The following table gives band gap and effective hole mass for 6 crystals that contain calcium, as calculated by CP2K at the LDA level. Input structures: relaxed with PBE. The mean atomic mass is not a calculated result. It follows from the chemical formula.

| crystal | structure | mean atomic mass (u) | band gap (eV) | hole mass (mₑ) |
|---|---|---|---|---|
| CaLaAlO4 | I4mm | 38.57 | 2.887 | 1.35 |
| CaMnI2F2 | R-3m | 64.47 | 1.749 | 1.91 |
| CaLaTlMoO6 | F-43m | 57.53 | 1.548 | 1.04 |
| Ca2VBiO6 | I4/m | 43.61 | 0.676 | 0.30 |
| Ca2ZnCdO4 | Pm | 40.24 | 1.359 | 1.32 |
| Ca2Zn2CdO5 | R3m | 40.33 | 0.859 | 0.90 |

In most cases, the larger the band gap, the larger the effective hole mass. One exception: band gap is 2.887 eV for CaLaAlO4 and 1.749 eV for CaMnI2F2, while effective hole mass is 1.35 mₑ for CaLaAlO4 and 1.91 mₑ for CaMnI2F2, so the effective hole mass of CaLaAlO4 is smaller despite its larger band gap.